### Computed formation energy, transverse speed of sound, minimum optical phonon frequency and bulk modulus for a set of crystals of space group Cc

For 7 crystals of space group Cc, the formation energy, transverse speed of sound, minimum optical phonon frequency and bulk modulus were calculated with PET-OMAD-S using UPET 0.3.1. The results are given in the table below.

| crystal | formation energy (eV/atom) | transverse speed of sound (km/s) | min. optical phonon at Γ (cm⁻¹) | bulk modulus (GPa) |
|---|---|---|---|---|
| CuGe2As3 | -0.02 | 2.392 | 50 | 68.1 |
| ZnSnAsP | -0.16 | 2.507 | 66 | 63.8 |
| Ga2BP3 | -0.32 | 3.982 | 94 | 100.2 |
| GaCuTeSe | -0.33 | 2.044 | 54 | 59.0 |
| GaCuSeS | -0.53 | 2.425 | 66 | 74.5 |
| Si3Ge3N8 | -0.71 | 4.966 | 124 | 195.1 |
| BaSbCl | -1.07 | 1.316 | 25 | 26.3 |

Of the crystals in the table, Si3Ge3N8 had the highest transverse speed of sound (4.966 km/s) and BaSbCl the lowest transverse speed of sound (1.316 km/s). A tendency was seen for the minimum optical phonon frequency to be higher in crystals with a higher transverse speed of sound. For CuGe2As3 and GaCuTeSe, the relation was reversed: CuGe2As3 had the higher transverse speed of sound (2.392 km/s, compared with 2.044 km/s), yet its minimum optical phonon frequency (50 cm⁻¹) was lower than that of GaCuTeSe (54 cm⁻¹).